# The electron affinity and band gap of films that contain tellurium

The table collects calculated electron affinity and band gap for 15 films that contain tellurium. The method was LAK, and the program VASP. The geometries were not relaxed with the method used here but beforehand with PBE.

```
crystal           crystal structure                     film  electron affinity (eV)  band gap (eV)
SrTe(110)                 rock salt                   11.9 Å                   2.467            1.8
MgTe(10-10)                       –  12 Å, Te at the surface                   2.963            3.1
MgCdTe2(11-20)                  R3m                    4.6 Å                   3.118            2.8
CdTe(110)               zinc blende                    4.7 Å                   3.349            2.2
Pb3TeSe2(100)                  Immm                    4.5 Å                   3.351            1.3
Zn3Cd2TeSe4(100)               Imm2                    4.2 Å                   3.446            2.4
YTeF(100)                    P4/nmm                   12.2 Å                   3.472            1.3
HfSiTe4(110)                 Cmc2_1                    3.8 Å                   3.483            1.8
Pb2TeSe(11-20)                 R-3m                    9.0 Å                   3.576            1.4
SnPbTeSe(11-20)                 R3m                    6.7 Å                   3.930            0.5
Ge2Sn2Te3Se(010)                 Cm                   10.8 Å                   3.938            0.8
NaBiTeSe(11-20)                 R3m                    6.5 Å                   3.957            0.8
Cd2TeSe(11-20)                 P3m1                   11.3 Å                   3.984            1.7
Ge3TeSeS(010)                    Cm                    6.0 Å                   4.141            1.0
HgTe(110)               zinc blende                   14.1 Å                   4.606            0.4
```

Looking down the column for band gap, we find the largest value for MgTe(10-10) (3.1 eV) and the smallest for HgTe(110) (0.4 eV). As a rule, though not always, the crystals whose electron affinity is larger are those whose band gap is smaller. Not every pair fits, however. For HfSiTe4(110) and Pb3TeSe2(100) the electron affinity is 3.483 eV and 3.351 eV, and the band gap is 1.8 eV and 1.3 eV, so the larger electron affinity here goes with the larger band gap. With an electron affinity of 3.446 eV, Zn3Cd2TeSe4(100) is very close to YTeF(100), at 3.472 eV. The band gap is another matter: 2.4 eV for Zn3Cd2TeSe4(100), 1.3 eV for YTeF(100). Among the crystals listed, 4 contain cadmium. Their band gap averages 2.3 eV, compared with 1.3 eV for the others.